### Maximum atomic spin moment and Fermi velocity across crystals of space group P-6m2

Below are 19 crystals of space group P-6m2. For each one, the table gives maximum atomic spin moment and Fermi velocity. The values come from PBEsol calculations in VASP 6.6.1.

| crystal | max. spin moment of an atom (μB) | mean Fermi velocity (×10⁵ m/s) |
|---|---|---|
| Co3Ru | 1.61 | 3.4 |
| Mn2TeSe | 3.78 | 3.3 |
| Co3Ni | 1.62 | 3.0 |
| Mn2SeS | 3.63 | 3.0 |
| Co2NiRu | 1.30 | 2.9 |
| MnZnSe2 | 4.28 | 2.8 |
| CoNi2Pd | 1.78 | 2.7 |
| Co3Ir | 1.67 | 2.6 |
| InCuO2 | 0.17 | 2.5 |
| Sc2V | 0.94 | 2.5 |
| FeCo2Ni | 2.17 | 2.5 |
| AlNi3 | 0.26 | 2.2 |
| CrNi3 | 0.26 | 2.2 |
| MnNi3 | 0.50 | 2.2 |
| Fe3N | 2.08 | 2.1 |
| Fe2AsCl | 1.87 | 1.9 |
| GdYTe2 | 6.99 | 1.8 |
| TbInAs | 5.61 | 1.0 |
| TbCdAs | 5.65 | 0.6 |

Knowing the maximum atomic spin moment of a crystal here does not help to guess its Fermi velocity.